Calculated minimum direct gap and electron affinity of films that contain phosphorus

The following table holds calculated values. It gives the minimum direct gap and electron affinity for 13 films that contain phosphorus. The calculations used r2SCAN in GPAW 26.7.0.

| crystal | crystal structure | film | minimum direct gap (eV) | electron affinity (eV) |
|---|---|---|---|---|
| B3AsP2(11-20) | P3m1 | 9.8 Å | 1.13 | 4.91 |
| CdGeP2(110) | I-42d | 8.1 Å | 1.22 | 4.46 |
| AlP(110) | zinc blende | 15.5 Å | 1.98 | 4.37 |
| Ag3PSe4(100) | Pmn2_1 | 11.8 Å | 1.36 | 4.17 |
| InBP2(11-20) | R3m | 3.6 Å | 1.43 | 4.12 |
| AlIn2As2P(010) | Imm2 | 18.7 Å | 1.32 | 3.89 |
| InP(11-20) | wurtzite | 10.4 Å | 1.65 | 3.87 |
| CdP2(010) | Pna2_1 | 11.0 Å | 1.07 | 3.86 |
| In5Sb3P2(100) | Imm2 | 4.4 Å | 1.73 | 3.59 |
| BaCdPF(100) | P4/nmm | 10.9 Å | 1.40 | 2.52 |
| Ba2TlPCl2(11-20) | P-6m2 | 6.7 Å | 0.30 | 2.43 |
| BaCd2P2(10-11) | P-3m1 | 6.9 Å | 1.44 | 2.22 |
| Ba2PCl(11-20) | R-3m | 9.2 Å | 1.52 | 1.53 |

Knowing the minimum direct gap of a crystal here says little about its electron affinity. The electron affinity ranges from 1.53 eV for Ba2PCl(11-20) to 4.91 eV for B3AsP2(11-20).